Below are density and mean nearest-neighbour distance for 15 crystals of space group Amm2 that contain platinum. The values were computed with MACE-MPA-0, using MACE 0.3.16. Mean atomic masses are taken from the formulas, not from the calculations.

```
crystal      density (g/cm³)  mean atomic mass (u)  mean nearest-neighbour distance (Å)
La2Cd3Pt3             10.539                150.04                                2.924
La2Hg3Pt3             12.824                183.10                                2.917
La2Zn3Pt3             10.624                132.40                                2.734
ScPt2W                15.478                154.74                                2.681
ScTiPt2               11.626                120.75                                2.665
La2PdPtSi4             7.207                 86.46                                2.630
Pd3PtSi2Ge2            9.869                 89.47                                2.520
PdPt5Ge3              15.250                144.41                                2.515
PtIr3Si2Ge2           13.906                121.65                                2.507
MnFeNi5Pt             10.378                 74.92                                2.505
Pd3Pt2RuSi3           11.445                 99.42                                2.435
PdPt3Si4              11.623                100.50                                2.425
Ni3PtSi2Ge2            8.974                 71.57                                2.421
NiPtSi                11.796                 93.95                                2.353
Co3PtSi4               8.378                 60.53                                2.339
```

Crystals with a larger mean nearest-neighbour distance mostly have a higher mean atomic mass as well. La2PdPtSi4 and PdPt3Si4 depart from this. The mean nearest-neighbour distance of La2PdPtSi4 is larger (2.630 Å against 2.425 Å), but its mean atomic mass is lower (86.46 u against 100.50 u). Down one group, with the other element fixed, the mean nearest-neighbour distance does not change in one direction: La2Zn3Pt3 2.734 Å, La2Cd3Pt3 2.924 Å, La2Hg3Pt3 2.917 Å. Mean nearest-neighbour distance: maximum 2.924 Å (La2Cd3Pt3), minimum 2.339 Å (Co3PtSi4).